# Minimum optical phonon frequency and band gap of crystals that contain oxygen

Data: minimum optical phonon frequency and band gap of 14 crystals that contain oxygen, each value calculated in the unnamed plane-wave code with PBEsol.

| crystal | min. optical phonon at Γ (cm⁻¹) | band gap (eV) |
|---|---|---|
| ZrGeO4 (P4/mmm) | −595 | 0.00 |
| SrHfAl2O6 (R32) | −228 | 3.77 |
| Na2La2Sn3O10 (I4/mmm) | −96 | 1.91 |
| VIrO4 (Cmmm) | −64 | 0.00 |
| Cs2CuAuO2 (C2/m) | 30 | 1.17 |
| Ba3Au2O6 (I4/mmm) | 51 | 0.00 |
| ZrHfO4 (C2/m) | 70 | 4.08 |
| Hf2CO (R3m) | 75 | 0.00 |
| Ba2ZrHfO6 (P4/mmm) | 79 | 3.29 |
| Ga2CdO4 (I-4) | 103 | 1.77 |
| YPO4 (I4_1/amd) | 111 | 5.96 |
| AlWO4 (Cmmm) | 150 | 0.00 |
| NaRuO2 (R-3m) | 182 | 0.00 |
| SrSiO3 (cubic perovskite) | 243 | 2.97 |

For these crystals, the band gap gives no clear indication of the minimum optical phonon frequency. The band gaps obtained with PBEsol usually fall short of measured band gaps. A negative entry in the phonon table denotes an imaginary frequency. Its presence shows that the structure is not stable in this form.